## Longitudinal speed of sound, electron–phonon coupling constant and Poisson's ratio of crystals that contain oxygen

Below are 9 crystals that contain oxygen with their longitudinal speed of sound, electron–phonon coupling constant and Poisson's ratio. All values were calculated with PBEsol using the unnamed plane-wave code.

```
crystal	structure	longitudinal speed of sound (km/s)	electron–phonon coupling λ	Poisson's ratio
TaMoCO	P3m1	5.875	1.39	0.33
La3SnO	Pm-3m	4.209	0.61	0.28
Y6O	P-31m	4.395	0.60	0.26
Y3GaO	Pm-3m	5.311	0.36	0.26
Y3AlO	Pm-3m	5.748	0.35	0.25
Y3InO	Pm-3m	5.054	0.32	0.25
Ba2ZrTaO6	Fm-3m	6.296	0.20	0.28
BaNaNb2O6	P4/mmm	7.625	0.19	0.27
KSrNb2O6	P4/mmm	7.944	0.18	0.26
```

On the whole, as electron–phonon coupling constant rises, longitudinal speed of sound falls, with some departures. TaMoCO goes against this: its electron–phonon coupling constant is larger than that of Y3InO (1.39 against 0.32), yet its longitudinal speed of sound is higher (5.875 km/s against 5.054 km/s). Electron–phonon coupling constant ranges from 0.18 for KSrNb2O6 to 1.39 for TaMoCO.